**The substitution energy and change in volume per atom of platinum-doped crystals from calculation**

The table below collects the substitution energy and change in volume per atom of 13 platinum-doped crystals, all of which were calculated at the SevenNet-0 level with SevenNet.

| crystal | crystal structure | defect | substitution energy (eV) | change in volume (%) |
|---|---|---|---|---|
| NiPdSiGe | Pmc2_1 | Pt-doped, cell of 32 atoms | -0.16 | 1.71 |
| InNi3 | Cu3Au type | Pt-doped, cell of 32 atoms | -0.46 | 1.48 |
| MgRuSn4 | I4/mcm | Pt-doped, cell of 24 atoms | -0.72 | 1.31 |
| MgNi | CsCl type | Pt-doped, cell of 32 atoms | -1.75 | 1.12 |
| Al5CuWMo | P4/mmm | Pt-doped, cell of 32 atoms | -1.34 | 0.73 |
| IrRu | R-3m | Pt-doped, cell of 32 atoms | 0.13 | 0.72 |
| Ru | hcp | Pt-doped, cell of 36 atoms | 0.05 | 0.68 |
| InCuTeS | R3m | Pt-doped, cell of 28 atoms | -0.21 | 0.63 |
| LiIr | WC type | Pt-doped, cell of 36 atoms | -0.72 | 0.21 |
| Ti3Ir | Pm-3n | Pt-doped, cell of 32 atoms | -0.05 | 0.13 |
| PdPb2 | I4/mcm | Pt-doped, cell of 24 atoms | 0.24 | 0.12 |
| ZnS | zinc blende | Pt-doped, cell of 32 atoms | 1.48 | 0.02 |
| InAgS2 | I-42d | Pt-doped, cell of 32 atoms | 0.62 | -0.89 |

In most of these crystals a higher substitution energy is matched by a smaller change in volume per atom, although this holds as a tendency rather than a rule. One pair that goes against it is Pt-doped NiPdSiGe and Pt-doped Al5CuWMo. Although Pt-doped NiPdSiGe has the higher substitution energy, -0.16 eV compared with -1.34 eV, its change in volume per atom of 1.71 % is larger than the 0.73 % of Pt-doped Al5CuWMo.

Of the crystals in the table, Pt-doped ZnS has the highest substitution energy, at 1.48 eV, while Pt-doped MgNi has the lowest, at -1.75 eV. A mean substitution energy of 0.63 eV is found for the 3 crystals that contain sulfur, whereas the others reach an average of -0.48 eV. Only neutral defects are considered, and their energies are stated for atoms exchanged with the pure elements.